Volume per atom, density and minimum direct gap of crystals that contain thallium

Below are 10 crystals that contain thallium with their volume per atom, density and minimum direct gap. We computed them with LDA, using CP2K.

```
crystal     structure  volume per atom (Å³)  density (g/cm³)  minimum direct gap (eV)
ScTlO2           R-3m                13.899            8.403                      1.0
RbTlO2           R-3m                16.277            8.209                      1.1
Tl3SbSe3          R3m                28.171            8.183                      0.7
VTl3Se4         I-43m                27.116            7.502                      1.4
GaInTl2Se4      I-42m                25.491            7.403                      0.2
TlI         rock salt                39.180            7.020                      1.6
TlBr        rock salt                33.889            6.965                      1.6
InTlS2           R-3m                22.873            6.957                      0.9
InTlB2O6          R-3                10.812            6.708                      2.3
GaTlS2           P3m1                22.985            6.109                      0.2
```

Knowing the minimum direct gap of a crystal here does not tell much about its density. Of all crystals here, ScTlO2 has the highest density (8.403 g/cm³) and GaTlS2 the lowest density (6.109 g/cm³).